The table lists the effective electron mass, minimum direct gap and effective hole mass of 6 crystals that contain aluminium, as calculated with WC in ABINIT 10.8.3. Prior to these calculations, the structures were relaxed with PBEsol.

| crystal | electron mass (mₑ) | minimum direct gap (eV) | hole mass (mₑ) |
|---|---|---|---|
| YAlO3 (P3m1) | 0.4 | 3.1 | 1.3 |
| Al4C3 (R-3m) | 0.3 | 1.9 | 0.7 |
| Al3Sb2As (P3m1) | 0.1 | 0.4 | 0.2 |
| Al4AsP3 (P3m1) | 0.3 | 1.9 | 0.4 |
| ScAlN2 (R-3m) | 0.4 | 2.5 | 0.5 |
| AlGaAsP (Pmm2) | 0.3 | 1.3 | 0.2 |

With 3.1 eV, the minimum direct gap of YAlO3 is the largest in the table. That of Al3Sb2As, 0.4 eV, is the smallest. A general tendency is observed for the minimum direct gap and the effective electron mass to rise together. Crystals that contain arsenic, 3 in number, average 1.2 eV in minimum direct gap, while the remaining crystals average 2.5 eV.